Films that contain tin: mean nearest-neighbour distance and surface energy

We calculated the mean nearest-neighbour distance and surface energy of 11 films that contain tin with SevenNet-l3i5 in SevenNet 0.13.0, and the table summarizes the results.

```
crystal          crystal structure    film  mean nearest-neighbour distance (Å)  surface energy (J/m²)
TiSnPb2O6(100)                I4/m  11.4 Å                               2.0573                    0.8
SnF2(111)                 fluorite  16.7 Å                               2.3919                    0.1
TiCo2Sn(110)               Heusler   6.5 Å                               2.5284                    1.3
CoCu3Sn4(10-10)              P-3m1   7.0 Å                               2.5430                    0.7
Cu3AuSn4(10-10)              P-3m1   7.2 Å                               2.5962                    0.5
Cu3Sn(0001)               P6_3/mmc   8.5 Å                               2.6227                    0.9
Mg2SnS3(010)                  Immm  13.7 Å                               2.6259                    0.1
Rh2Sn(010)                    Pnma   8.4 Å                               2.6395                    1.3
GeSnTeSe(11-20)                R3m   4.2 Å                               2.6936                    0.2
AuPdSn2(10-10)               P-3m1  11.0 Å                               2.7451                    0.5
LiSn(110)                     P2/m  10.8 Å                               2.9729                    0.3
```

For this set of crystals, the mean nearest-neighbour distance does not follow the surface energy in any obvious way. The mean nearest-neighbour distance ranges from 2.0573 Å for TiSnPb2O6(100) to 2.9729 Å for LiSn(110).